Values of minimum direct gaps for crystals of space group C2

This table gives calculated minimum direct gaps for 15 crystals of space group C2. The calculations used LDA and were run in VASP. The calculations start from structures previously relaxed with PBE. No calculation is involved in the mean atomic mass, which is obtained from the formula of each crystal.

| crystal | mean atomic mass (u) | minimum direct gap (eV) |
|---|---|---|
| Ge3Se2O4 | 48.87 | 1.03 |
| TaNbN2 | 75.47 | 0.48 |
| Si3Se2O4 | 34.02 | 2.46 |
| Si2GeSnO8 | 31.29 | 3.14 |
| Ti3Se2O4 | 40.62 | 1.28 |
| SrAg4PbO4 | 79.03 | 1.91 |
| ScGaSi2O7 | 25.71 | 3.88 |
| Sn3Se2O4 | 64.23 | 0.74 |
| ScInSi2O7 | 29.81 | 3.33 |
| ScAlSi2O7 | 21.83 | 4.50 |
| YScSi2O7 | 27.46 | 4.68 |
| TiSiO4 | 23.32 | 3.76 |
| Na4ZrCO6 | 24.27 | 3.35 |
| Si2GeO6 | 24.98 | 4.57 |
| Si2SnO6 | 30.10 | 3.27 |

- At 4.68 eV, YScSi2O7 has the largest minimum direct gap in the table, and TaNbN2, at 0.48 eV, has the smallest.
- There is a general tendency for the mean atomic mass to be lower when the minimum direct gap is larger.
- Compared with TiSiO4, YScSi2O7 has a larger minimum direct gap (4.68 eV versus 3.76 eV) but a higher mean atomic mass (27.46 u versus 23.32 u), contrary to the general pattern.
- Averaged over the 9 crystals that contain silicon, the minimum direct gap is 3.73 eV. The remaining crystals give a mean of 1.47 eV.
- Along ScAlSi2O7 4.50 eV, ScGaSi2O7 3.88 eV, ScInSi2O7 3.33 eV, where a single element is exchanged for the one below it in the periodic table, every step brings a decrease in minimum direct gap.